### Data set: crystals that contain indium and their band gaps

Below are 12 crystals that contain indium. Their band gaps were computed at the HSE06 level with VASP. Before these calculations, all structures had been relaxed with PBE+D3(BJ). Note on the mass column: it comes from the formula alone, not from the calculations.

```
crystal           structure  mean atomic mass (u)  band gap (eV)
InN                wurtzite                 64.41          0.661
Ga2In2TeSeS2             P3                 79.97          0.742
Ga6In6TeSe5S6          P31m                 75.92          1.353
In6Se5S                  Cm                 92.99          1.254
AlGaIn4Se3S3             Cm                 74.09          2.042
LiInBi4Sb4Te14         P2/m                134.63          0.000
In6Te4SeS                Cm                109.20          0.927
Ga2In2Se3S             P3m1                 79.76          1.389
GaInTe2                  Pm                109.94          0.668
InN             zinc blende                 64.41          0.444
In2PN                 P-6m2                 68.66          0.000
GaInSe2                  Cm                 85.62          1.384
```

Plotting the mean atomic mass against the band gap would give a scattered picture. In this table the two show no clear connection. For InN (wurtzite) and GaInTe2, the band gap is almost the same, at 0.661 eV and 0.668 eV. The mean atomic mass is clearly different. It is 64.41 u for InN (wurtzite) and 109.94 u for GaInTe2. Consider only the 7 crystals that contain selenium. Their mean band gap comes to 1.299 eV. The remaining crystals give a mean of 0.355 eV.